Results for scandium vacancies in crystals that contain oxygen: maximum shift of a host atom and defect formation energy

For 16 scandium vacancies in crystals that contain oxygen, the table gives the maximum shift of a host atom and defect formation energy calculated with PBEsol in the unnamed code.

```
crystal       crystal structure                                      defect  max. shift of a host atom (Å)  defect formation energy (eV)
ScAlIn2O6                 P-6m2                Sc vacancy, cell of 39 atoms                          0.521                         13.53
Sc2TiSiO7                    Cm                Sc vacancy, cell of 32 atoms                          0.533                         14.03
Sc3Zn2InO8                   Cm  Sc vacancy (site 1 of 3), cell of 27 atoms                          0.679                         12.14
Y2Sc4O9                      R3  Sc vacancy (5-fold site), cell of 59 atoms                          1.361                         11.37
Sc2Zn2GaInO8                 Cm  Sc vacancy (site 2 of 2), cell of 27 atoms                          0.723                         11.69
ScAlO3                      R3c                Sc vacancy, cell of 39 atoms                          0.211                         13.12
LaScO3                     Pnma                Sc vacancy, cell of 39 atoms                          0.220                         13.66
Ba2ScPbO6                 Fm-3m                Sc vacancy, cell of 39 atoms                          0.300                         13.94
ScGaIn2O6                    R3                Sc vacancy, cell of 39 atoms                          0.274                         13.32
Sc2Si2O7                   C2/m                Sc vacancy, cell of 32 atoms                          0.706                         14.43
Sc2O3                      Ia-3  Sc vacancy (site 1 of 2), cell of 39 atoms                          0.223                         14.01
Sc6In2O                   Fm-3m                Sc vacancy, cell of 35 atoms                          0.106                          1.45
Sc2AlGaO6                    Cm  Sc vacancy (6-fold site), cell of 29 atoms                          0.408                         11.84
ScTaO4                     P2/c                Sc vacancy, cell of 23 atoms                          0.221                         14.73
SrSc2O4                    Cmcm                Sc vacancy, cell of 41 atoms                          0.311                         12.93
SrSc2ZrO6                Pmc2_1                Sc vacancy, cell of 39 atoms                          0.322                         12.96
```

With 1.361 Å, the Sc vacancy in Y2Sc4O9 has the largest maximum shift of a host atom listed, while the Sc vacancy in Sc6In2O has the smallest at 0.106 Å. For this set of crystals, maximum shift of a host atom and defect formation energy vary without any clear connection.